### Calculated volume per atom, band gap, effective electron mass and density of crystals with the half-Heusler structure

The table below lists volume per atom, band gap, effective electron mass and density for 7 crystals with the half-Heusler structure. All values were calculated at the SCAN level with VASP.

```
crystal,volume per atom (Å³),band gap (eV),electron mass (mₑ),density (g/cm³)
ZrPtGe,19.14,1.51,1.16,10.4
ThPtSn,25.59,0.81,0.08,11.8
TiNiGe,14.58,0.74,0.85,6.8
ThPdSn,25.57,0.54,0.28,9.9
ScAuGe,19.80,0.53,0.67,8.8
ThNiSn,23.20,0.43,0.31,9.8
ScAuSn,22.03,0.37,0.55,9.1
```

Crystals with a larger effective electron mass tend to have a smaller volume per atom, though not in every case. The tendency does not hold for ZrPtGe compared with TiNiGe. With a larger effective electron mass (1.16 mₑ, against 0.85 mₑ for TiNiGe), ZrPtGe has a larger volume per atom, 19.14 Å³ against 14.58 Å³. In this table the effective electron mass is largest for ZrPtGe and smallest for ThPtSn, with values of 1.16 mₑ and 0.08 mₑ.